## The formation energy and elastic constant C44 of crystals that contain cobalt

Calculations with MACE-MPA-0 in MACE 0.3.16 gave the formation energy and elastic constant C44 of 21 crystals that contain cobalt, which are collected in the table below.

| crystal | formation energy (eV/atom) | C44 (GPa) |
|---|---|---|
| CoAgAs4 (R-3m) | 0.095 | 2.28 |
| CoNiS2 (P-3m1) | −0.272 | 7.89 |
| LiCo6Bi4 (P-6m2) | 0.370 | 20.94 |
| Zr4CoHg (I422) | −0.077 | 23.88 |
| InCo4Ni2Sb (R-3m) | 0.125 | 33.71 |
| Fe2Co2Ni (R3m) | 0.061 | 43.23 |
| Al6CoNi (P-6m2) | −0.356 | 47.18 |
| MnCoNi (P3m1) | 0.093 | 47.20 |
| Mn2Fe2Co2PdPt (R3m) | 0.044 | 51.08 |
| V2MnCoAs2 (R3m) | −0.310 | 51.83 |
| Co3Ni2Si10 (R-3m) | −0.445 | 56.23 |
| CoCu3Pt2 (P3m1) | −0.045 | 56.63 |
| Ti2Co3Si4 (P-3m1) | −0.409 | 59.11 |
| LuCoCuP2 (I-4m2) | −0.775 | 67.59 |
| V2Ga2CoRe3 (R3m) | −0.096 | 82.12 |
| AlInCoRu (P4mm) | −0.211 | 88.31 |
| Co21Ni2B6 (Fm-3m) | −0.132 | 102.99 |
| Fe4CoNi2Cu (P4/mmm) | 0.026 | 103.23 |
| Co2NiRu (R3m) | 0.141 | 107.69 |
| Fe3Co2Pt (P4/mmm) | −0.063 | 126.38 |
| NbCo3 (Cu3Au type) | −0.149 | 136.31 |

The values did not reveal any clear connection between the formation energy and the elastic constant C44. Of the crystals in the table, LiCo6Bi4 had the highest formation energy, at 0.370 eV/atom, and LuCoCuP2 the lowest, at −0.775 eV/atom.

Calculations of this type could not tell whether each of the crystals was possible to make, and a number of them existed only on paper.